**Calculated band gap and formation energy of crystals that contain lutetium**

We calculated the band gap and formation energy of 9 crystals that contain lutetium with PBEsol, using VASP, and collect the results in the table below.

| crystal | band gap (eV) | formation energy (eV/atom) |
|---|---|---|
| Lu2ScAlO6 (R-3) | 4.183 | -3.4422 |
| Lu2S3 (R-3c) | 2.276 | -2.0275 |
| Lu8Te3SO8 (P4/mmm) | 0.582 | -3.1142 |
| Lu2HgS4 (spinel) | 0.241 | -1.5614 |
| LuRu3Si2 (P6/mmm) | 0.000 | -0.6337 |
| LuTe2 (P4/nmm) | 0.000 | -1.0362 |
| LuMnHg2 (P4/mmm) | 0.000 | -0.1148 |
| Lu2YB6 (R-3m) | 0.000 | -0.6978 |
| LuZrPt4 (F-43m) | 0.000 | -0.9584 |

Values of the formation energy span the interval between -3.4422 eV/atom, found for Lu2ScAlO6, and -0.1148 eV/atom, found for LuMnHg2. A higher formation energy is, for most of the crystals, accompanied by a smaller band gap.

For Lu2S3 and Lu8Te3SO8 the trend is reversed: Lu2S3 has the higher formation energy of the two (-2.0275 eV/atom against -3.1142 eV/atom), while its band gap is larger (2.276 eV against 0.582 eV). Separating the 3 crystals that contain sulfur from the rest gives mean values of the formation energy of -2.2344 eV/atom and -1.1472 eV/atom, respectively.